Listed below are 16 crystals of the CsCl type together with their density and lattice parameter a. The values come from PBE calculations performed in VASP 6.6.1. The mean atomic mass given in the table is derived from the composition alone.

```
crystal,density (g/cm³),mean atomic mass (u),a (Å)
TaPb,15.17,194.1,3.49
GaIr,15.17,131.0,3.06
OsBr,13.46,135.1,3.21
TbMo,9.84,127.4,3.50
RhO,9.40,59.5,2.76
LiPb,7.83,107.1,3.57
CaTa,7.40,110.5,3.67
SbBr,6.27,100.8,3.77
GaP,5.06,50.3,3.21
LiSm,4.82,78.7,3.78
BeBr,4.37,44.5,3.23
BP,3.40,20.9,2.73
BN,3.30,12.4,2.32
NaCr,2.49,37.5,3.69
NaB,1.81,16.9,3.14
CaLi,1.27,23.5,3.94
```

Averaged over the 3 crystals that contain boron, the density is 2.84 g/cm³. The remaining crystals average 7.89 g/cm³. In general, the mean atomic mass rises with the density, though not in every case. A case that does not fit is the comparison of BN (density 3.30 g/cm³, mean atomic mass 12.4 u) with CaLi (density 1.27 g/cm³, mean atomic mass 23.5 u), where the higher density is accompanied by a lower mean atomic mass. Density is mean atomic mass over volume per atom. For CaLi, the volume per atom of 30.66 Å³ exceeds the 6.25 Å³ of BN by enough to make CaLi the less dense of the two, even though its atoms are heavier. Likewise, RhO has a higher density than CaTa (9.40 g/cm³ and 7.40 g/cm³, respectively), but a lower mean atomic mass (59.5 u and 110.5 u). That CaTa is less dense than RhO while having heavier atoms is explained by the room those atoms take up. The volume per atom is 24.79 Å³ for CaTa and 10.50 Å³ for RhO, and density is the ratio of mean atomic mass to volume per atom.